# Crystals that contain caesium, Debye temperature and density

For 11 crystals that contain caesium we now have Debye temperature and density, calculated at the PBEsol level in VASP. They are all in the table.

```
crystal,structure,elastic Debye temperature (K),density (g/cm³)
CsBiO3,cubic perovskite,372.4,7.943
CsPbF3,cubic perovskite,204.7,5.927
Cs2TiAg2Te4,P4_2/mcm,147.5,5.601
CsZnAs,P-6m2,219.6,5.076
Cs2RbI3,P-3m1,120.7,4.546
Cs2PdF6,Fm-3m,154.7,4.519
CsKMg2F6,Fm-3m,455.9,4.059
CsTiTlCl6,P3m1,128.1,3.971
CsLiO,Cmcm,134.5,3.411
CsLiBr2,P4/mmm,144.1,3.295
CsNa3F4,Pm-3m,294.0,3.191
```

The density of CsBiO3 is highest in the table at 7.943 g/cm³, while that of CsNa3F4 is lowest at 3.191 g/cm³. We see no clear connection between Debye temperature and density for these crystals.